We look at the maximum atomic spin moment and degree of spin polarisation near the Fermi level of 11 crystals that contain manganese. The numbers are calculated, not measured. The method is PBE, and the program is FLEUR MaX-R8.1. The geometries come from an earlier relaxation with PBEsol. Note the difference in origin: the mean atomic mass is set by the formula, while the other values are calculated.

```
crystal             max. spin moment of an atom (μB)  mean atomic mass (u)  degree of spin polarisation (%)
Mn2FePd4Pt (Pmm2)                                3.8                    98                             29.8
SrMnPt (Imma)                                    3.5                   113                             44.4
MnFe2Ni2Pd3 (Amm2)                               3.5                    75                             64.9
MnNi2Sn (Heusler)                                3.4                    73                             27.9
MnNi6Pd (P4/mmm)                                 3.0                    64                             30.0
MnCo4Ni3 (P-4m2)                                 3.0                    58                             29.7
MnAl2RePb2 (P-4m2)                               2.8                   118                             32.7
MnBe2Co (Heusler)                                2.6                    33                             26.8
MnFe2Ni3 (P4/mmm)                                2.5                    57                             26.2
Mn2Fe5Pt (Amm2)                                  2.4                    73                             15.0
MnWMoB2 (Cmmm)                                   1.8                    71                              7.8
```

The range of the degree of spin polarisation near the Fermi level runs from 7.8 % for MnWMoB2 to 64.9 % for MnFe2Ni2Pd3. The maximum atomic spin moment and the degree of spin polarisation near the Fermi level tend to go together. A larger maximum atomic spin moment mostly comes with a higher degree of spin polarisation near the Fermi level. An exception appears with MnNi2Sn and MnAl2RePb2. Of the two, MnNi2Sn has the larger maximum atomic spin moment: 3.4 μB versus 2.8 μB. Its degree of spin polarisation near the Fermi level, however, is lower: 27.9 % versus 32.7 %. Among the crystals that contain palladium, 3 in all, the mean degree of spin polarisation near the Fermi level is 41.6 %. Among the remaining ones it is 26.3 %.